**Densities of states near the Fermi level for a set of crystals that contain niobium**

Table entries give the densities of states near the Fermi level for 8 crystals that contain niobium. These values come from LDA calculations carried out in SIESTA. The structures were not relaxed at the level used here. They were relaxed beforehand with r2SCAN. Mean atomic masses are taken from the formula of each crystal.

| crystal | DOS within 0.2 eV of the Fermi level (states/eV per atom) | mean atomic mass (u) |
|---|---|---|
| TaNb3C4 (Pm-3m) | 0.363 | 63.5 |
| Zr2Nb3C2N3 (R3m) | 0.340 | 52.7 |
| Nb3VN5 (Cm) | 0.328 | 44.4 |
| Nb2C (P-31m) | 0.487 | 65.9 |
| TiNbRu2 (Heusler) | 1.083 | 85.7 |
| TiNbSi4 (F222) | 0.262 | 42.2 |
| Sr2NbSnO6 (P4/mmm) | 0.332 | 48.3 |
| TaNbC2 (R-3m) | 0.362 | 74.5 |

The density of states near the Fermi level ranges from 0.262 states/eV per atom for TiNbSi4 to 1.083 states/eV per atom for TiNbRu2. The mean atomic mass and the density of states near the Fermi level tend to increase together. The tendency does not hold for TaNbC2 and TaNb3C4: TaNbC2 has the higher mean atomic mass, 74.5 u against 63.5 u, but a lower density of states near the Fermi level, 0.362 states/eV per atom against 0.363 states/eV per atom.